Calculated minimum direct gaps of crystals that contain tantalum

For 7 crystals that contain tantalum, the minimum direct gaps were calculated with TPSS in VASP 6.6.1. The results follow. Relaxation of the structures was done separately, with PBEsol, before the present calculations. Unlike the other columns, the mean atomic mass requires no calculation, only the formula.

\begin{tabular}{lrr}
\hline
crystal & mean atomic mass (u) & minimum direct gap (eV) \\
\hline
TaAlPb2O6 (P4/mmm) & 71.8 & 1.49 \\
Y2TaNbO8 (P2) & 48.3 & 3.90 \\
TaAlSn2O6 (P4/mmm) & 54.1 & 1.13 \\
Li2TaNbO6 (R3) & 38.4 & 3.67 \\
RbLiTa2O6 (P4/mmm) & 55.0 & 2.29 \\
SrLi2Ta2O7 (I4/mmm) & 47.9 & 2.70 \\
LaTaSn2O6 (C2/m) & 65.3 & 2.03 \\
\hline
\end{tabular}

Where the minimum direct gap is larger, the mean atomic mass is mostly lower. Compare LaTaSn2O6 and TaAlSn2O6. The minimum direct gap is larger for LaTaSn2O6 (2.03 eV) than for TaAlSn2O6 (1.13 eV), while the mean atomic mass is higher for LaTaSn2O6 (65.3 u) than for TaAlSn2O6 (54.1 u).